# Point defects in crystals that contain germanium: outward shift of the neighbours and defect formation energy from calculation

All values of outward shift of the neighbours and defect formation energy in this table come from PBE calculations performed with Quantum ESPRESSO on 14 point defects in crystals that contain germanium.

\begin{tabular}{lrrrr}
\hline
crystal & crystal structure & defect & mean outward shift of neighbours (Å) & defect formation energy (eV) \\
\hline
Si2GeC & P-4m2 & Si-on-Ge antisite, −1\% biaxial strain in the (001) plane, cell of 32 atoms & -0.037 & -0.25 \\
Si5Ge2C3 & P3m1 & Si-on-C antisite (site 2 of 3), cell of 30 atoms & 0.292 & 1.11 \\
GeSn & zinc blende & Sn-on-Ge antisite, cell of 32 atoms & 0.128 & 0.14 \\
Si14GeSn & Amm2 & Si vacancy (site 7 of 7), cell of 31 atoms & 0.305 & 2.96 \\
Si4GeC3 & P-43m & Si-on-Ge antisite, cell of 32 atoms & -0.024 & -0.41 \\
NiRuGe4 & R-3m & Ru-on-Ni antisite, cell of 24 atoms & 0.044 & 0.46 \\
Si3Ge5 & P-43m & Si vacancy, cell of 31 atoms & -0.248 & 2.63 \\
LiNbGeO5 & Pnma & O vacancy (site 1 of 4), cell of 31 atoms & -0.381 & 3.18 \\
Zr2SiGeO8 & I-4 & Zr vacancy (site 1 of 2), cell of 23 atoms & 0.145 & 16.48 \\
PbGeO3 & R3c & Ge-on-Pb antisite, cell of 30 atoms & -0.019 & 0.70 \\
Si3GeO8 & Cmmm & Si vacancy (site 1 of 2), cell of 23 atoms & 0.126 & 13.52 \\
Si3GeSn2N8 & Pm & Sn vacancy (site 2 of 2), cell of 27 atoms & 0.079 & 7.20 \\
Li2AuGe & F-43m & Li vacancy (next to 4 Au and 4 Li), cell of 31 atoms & -0.269 & 1.12 \\
W2Si3Ge & Amm2 & Ge-on-Si antisite (next to 3 Ge, 2 Si and 5 W), cell of 36 atoms & 0.024 & 0.69 \\
\hline
\end{tabular}

Comparing the outward shift of the neighbours with the defect formation energy across the table reveals no systematic trend. Averaged over the 3 entries that contain tin, the outward shift of the neighbours is 0.171 Å, whereas the remaining crystals average -0.032 Å. For each defect, the energy refers to a neutral defect and to atoms exchanged with the pure elements.